## Density and mean nearest-neighbour distance of crystals of space group Pm that contain sulfur

Below are the density and mean nearest-neighbour distance of 10 crystals of space group Pm that contain sulfur. They were calculated with PBE. The program was VASP 6.6.1. The mean atomic mass is not a result of the calculations. It follows from the formula of each crystal.

```
crystal       density (g/cm³)  mean nearest-neighbour distance (Å)  mean atomic mass (u)
ZrMoS5                    3.4                               2.3761                  49.6
BaCa7Zn4S12               3.3                               2.5257                  44.3
MnCrSO                    4.5                               2.0384                  38.7
Sn2Pb2Te2SeS              6.8                               3.0231                 127.3
TaNbS5                    4.2                               2.3913                  62.0
Mg6Al3BS12                2.3                               2.2445                  28.3
Mn2Cu4SiGeS8              3.9                               2.2593                  45.1
Ta3NbS10                  4.6                               2.3684                  68.3
Sn4Pb2Se3S3               6.2                               2.8922                 101.9
MgZnSeS                   3.6                               2.4262                  50.2
```

No crystal in the table has a density above that of Sn2Pb2Te2SeS, which is 6.8 g/cm³. None has a density below that of Mg6Al3BS12, which is 2.3 g/cm³. The table shows a tendency. The mean atomic mass mostly grows with the density. MnCrSO and ZrMoS5 form an exception. MnCrSO has the higher density of the two, with 4.5 g/cm³ against 3.4 g/cm³. Its mean atomic mass, however, is lower, with 38.7 u against 49.6 u. The lower density of ZrMoS5 comes from the room its atoms take up. Its volume per atom is 24.4 Å³, against 14.2 Å³ for MnCrSO. This holds although ZrMoS5 has the heavier atoms. Density is the ratio of mean atomic mass to volume per atom. These results say nothing about whether each crystal can be made. Some are known only from calculations.